## Calculated density and lattice parameter a for a set of crystals of space group P6_3mc that contain tellurium

For 6 crystals of space group P6_3mc that contain tellurium, the density and lattice parameter a listed in the table are results of calculations carried out with SIESTA 5.4.2 at the AM05 level. Unlike the other entries, the mean atomic mass is taken from the formula rather than from the calculations.

```
crystal   density (g/cm³)  mean atomic mass (u)  a (Å)
ZnTe                5.693                    96   4.30
ZnSnTe2             5.025                   110   4.35
ZnPbTe2             5.934                   132   4.43
ZnCdTe2             5.643                   108   4.48
HgZnTe2             6.753                   130   4.49
MgCd2Te3            5.004                   105   4.63
```

Of the crystals in the table, MgCd2Te3 has the largest lattice parameter a, at 4.63 Å, while ZnTe has the smallest, at 4.30 Å. Across the table, the lattice parameter a and the mean atomic mass appear largely unrelated. With almost matching lattice parameters a of 4.48 Å and 4.49 Å, ZnCdTe2 and HgZnTe2 nonetheless differ distinctly in mean atomic mass (108 u versus 130 u).